## Films that contain zirconium: calculated electron affinity, ionisation energy and band gap

For 12 films that contain zirconium I computed the electron affinity, ionisation energy and band gap with HSE06@PBE. The calculations were carried out in GPAW, and the table summarizes the results. Before these calculations, I had relaxed all structures with PBEsol.

| crystal | crystal structure | film | electron affinity (eV) | ionisation energy (eV) | band gap (eV) |
|---|---|---|---|---|---|
| Ba2ZrO4(001) | I4/mmm | 13.4 Å | 0.8 | 5.000 | 4.2 |
| BaZrS3(001) | Pnma | 3.5 Å | 3.4 | 5.307 | 1.9 |
| ZrGeTe4(110) | Cmc2_1 | 3.8 Å | 3.5 | 5.346 | 1.8 |
| ZrSO(001) | P2_13 | 8.5 Å | 2.3 | 5.524 | 3.3 |
| MgZr2O5(001) | Cmcm | 15.6 Å | 1.3 | 6.611 | 5.3 |
| CaZrS3(010) | Pnma | 5.5 Å | 3.8 | 6.713 | 2.9 |
| ZrSiSO3(110) | – | 9 Å, S at the surface | 3.7 | 7.074 | 3.4 |
| ZrHfO4(001) | P2/c | 10.6 Å | 1.8 | 7.142 | 5.3 |
| Zr3S2O4(100) | – | 8 Å, S at the surface | 4.6 | 7.171 | 2.5 |
| Zr2SO3(100) | – | 10 Å, S at the surface | 4.7 | 7.199 | 2.5 |
| ZrO2(010) | Pca2_1 | 15.2 Å | 3.0 | 8.225 | 5.2 |
| ZrSiO4(001) | – | 8 Å, O at the surface | 2.5 | 8.700 | 6.2 |

I observe a general tendency for the band gap to be smaller in crystals whose electron affinity is larger, with some exceptions. I find a departure from this tendency in ZrSiO4(001) and Ba2ZrO4(001). The electron affinity is 2.5 eV for ZrSiO4(001) and 0.8 eV for Ba2ZrO4(001), so it is larger for ZrSiO4(001), yet the band gap of ZrSiO4(001), 6.2 eV, is larger than the 4.2 eV of Ba2ZrO4(001).

Of the crystals in the table, 9 contain oxygen. Their band gap averages 4.2 eV, against 2.2 eV for all others. At 6.2 eV, the band gap of ZrSiO4(001) is the largest in the table. The smallest band gap, 1.8 eV, belongs to ZrGeTe4(110).